### Calculated Fermi velocity and density of states near the Fermi level of crystals of four elements

This table covers 10 crystals of four elements. The columns give Fermi velocity and density of states near the Fermi level, calculated with AM05 in Elk. The crystal structures were relaxed beforehand with PBEsol, a different method.

```
crystal          mean Fermi velocity (×10⁵ m/s)  DOS within 0.2 eV of the Fermi level (states/eV per atom)
TaMoCN (P3m1)                             3.317                                                        0.4
AlNiCuRu (P4mm)                           2.904                                                        1.0
AlNiCuIr (P4mm)                           3.093                                                        0.7
HfTaCN (P3m1)                             5.020                                                        0.2
NiPdPtRu (Pmmm)                           2.859                                                        1.5
ZrTaCN (P3m1)                             5.165                                                        0.2
AlGaSbN (P3m1)                            8.105                                                        0.3
HfSnSO (P3m1)                             3.473                                                        0.7
AlBSbAs (P3m1)                            5.547                                                        0.2
TiTaCN (P3m1)                             4.346                                                        0.3
```

Where the density of states near the Fermi level is higher, the Fermi velocity is mostly lower. AlGaSbN and HfTaCN break the trend. The density of states near the Fermi level is higher for AlGaSbN (0.3 states/eV per atom) than for HfTaCN (0.2 states/eV per atom). The Fermi velocity is higher for AlGaSbN (8.105 ×10⁵ m/s) than for HfTaCN (5.020 ×10⁵ m/s). 3 crystals contain nickel. Their mean density of states near the Fermi level is 1.1 states/eV per atom. For the others it is 0.3 states/eV per atom.